The table summarizes the net spin moment per atom, density of states near the Fermi level and degree of spin polarisation near the Fermi level computed for 7 crystals that contain silver, using the r2SCAN+rVV10 method as implemented in VASP 6.6.1. The crystal structures were not relaxed in these calculations but taken from a prior relaxation with r2SCAN. Mean atomic masses were obtained from the formulae rather than from the calculations.

```
crystal             net moment per atom (μB)  DOS within 0.2 eV of the Fermi level (states/eV per atom)  mean atomic mass (u)  degree of spin polarisation (%)
Ni2CuAg (F-43m)                         0.22                                                      1.020                 72.20                             66.2
Al2Ni2Cu3Ag3 (Pm)                       0.09                                                      0.485                 68.56                             28.6
VAg3 (Cu3Au type)                       0.95                                                      0.501                 93.64                             24.8
Ti2Cu5AgW2 (P4mm)                       0.06                                                      0.425                 88.90                              9.0
Ti2Ta2Cu5Ag (P4mm)                      0.09                                                      0.591                 88.32                              5.4
Ti2Cu5AgMo2 (P4mm)                      0.07                                                      0.432                 71.32                              4.0
Ti2Nb2Cu5Ag (P4mm)                      0.10                                                      0.627                 70.71                              2.8
```

With 0.95 μB, the net spin moment per atom of VAg3 is the largest in the set. The smallest net spin moment per atom, 0.06 μB, is calculated for Ti2Cu5AgW2. A broad positive correlation between density of states near the Fermi level and net spin moment per atom is observed, with a higher density of states near the Fermi level mostly going together with a larger net spin moment per atom. This tendency is not followed by Ti2Nb2Cu5Ag and VAg3. Although the density of states near the Fermi level of Ti2Nb2Cu5Ag is higher (0.627 states/eV per atom against 0.501 states/eV per atom), its net spin moment per atom of 0.10 μB is smaller than the 0.95 μB of VAg3. Averaged over the 4 crystals that contain titanium, the net spin moment per atom amounts to 0.08 μB. The average over the rest of the table is 0.42 μB.